The table below lists the volume per atom and maximum zone-centre phonon frequency without LO shift of 11 crystals that contain thorium. I calculated all values with r2SCAN in VASP 6.6.1.

\begin{tabular}{lrrr}
\hline
crystal & structure & volume per atom (Å³) & max. phonon at Γ, no LO shift (cm⁻¹) \\
\hline
ThTi2O6 & C2/m & 12.9 & 762.6 \\
ThB12 & Fm-3m & 8.4 & 962.9 \\
Th2Au & I4/mcm & 28.0 & 117.4 \\
Th3Si2 & P4/mbm & 25.7 & 324.4 \\
Th2Ag & I4/mcm & 28.1 & 152.1 \\
ThRu2Ge2 & I4/mmm & 18.2 & 285.4 \\
Th3Al2 & P4/mbm & 27.6 & 313.2 \\
ThAl2 & P6/mmm & 23.4 & 399.5 \\
Th2SbN2 & I4/mmm & 22.8 & 557.1 \\
ThVB4 & Cmmm & 11.0 & 898.5 \\
Th3Ge2 & P4/mbm & 26.6 & 171.4 \\
\hline
\end{tabular}

In most cases, the crystal with the larger volume per atom has the lower maximum zone-centre phonon frequency without LO shift. Not every pair follows this. For Th3Si2 the volume per atom is 25.7 Å³ and for ThRu2Ge2 it is 18.2 Å³, so Th3Si2 has the larger volume per atom, yet the maximum zone-centre phonon frequency without LO shift of Th3Si2, 324.4 cm⁻¹, is higher than that of ThRu2Ge2, 285.4 cm⁻¹. In this table Th2Ag has the largest volume per atom, 28.1 Å³, and ThB12 the smallest, 8.4 Å³.